All values of density of states near the Fermi level and mean nearest-neighbour distance in the table refer to 19 crystals that contain germanium and were computed with GPAW at the PBE level.

```
crystal       structure  DOS within 0.2 eV of the Fermi level (states/eV per atom)  mean nearest-neighbour distance (Å)
AgGeF6              P-1                                                       0.62                                 1.87
Si6GeC               R3                                                       0.14                                 2.13
Ge5C               Imm2                                                       0.08                                 2.19
Ti3Ge2SnC2         P3m1                                                       0.50                                 2.23
Pt4SiGe            C2/m                                                       0.26                                 2.49
PtWGe             P-62m                                                       0.68                                 2.49
ZrSiGe2            P3m1                                                       0.41                                 2.52
Ge2Pb5C              Pm                                                       0.40                                 2.54
LaNi2Ge2         I4/mmm                                                       0.81                                 2.57
MgSiGe              R3m                                                       0.27                                 2.61
ZnRhIrGe          F-43m                                                       0.45                                 2.63
GeSn        zinc blende                                                       0.05                                 2.69
HfNbGe4            F222                                                       0.32                                 2.69
Zr3Ag4Ge2         P-62m                                                       0.46                                 2.72
Zr2HfTaGe4         Pmmm                                                       0.46                                 2.73
TaSiGe             I4mm                                                       0.28                                 2.73
Ge3SnPb2          I-4m2                                                       0.15                                 2.74
PtGe          CsCl type                                                       0.49                                 2.76
Na2Al2SiGe         P4mm                                                       0.16                                 2.78
```

Comparing the density of states near the Fermi level with the mean nearest-neighbour distance, we find no clear trend in this table. Of all entries, LaNi2Ge2 shows the highest density of states near the Fermi level, 0.81 states/eV per atom, and GeSn the lowest, 0.05 states/eV per atom.

These calculations do not establish that all of the crystals can be made. Some of them exist only on paper.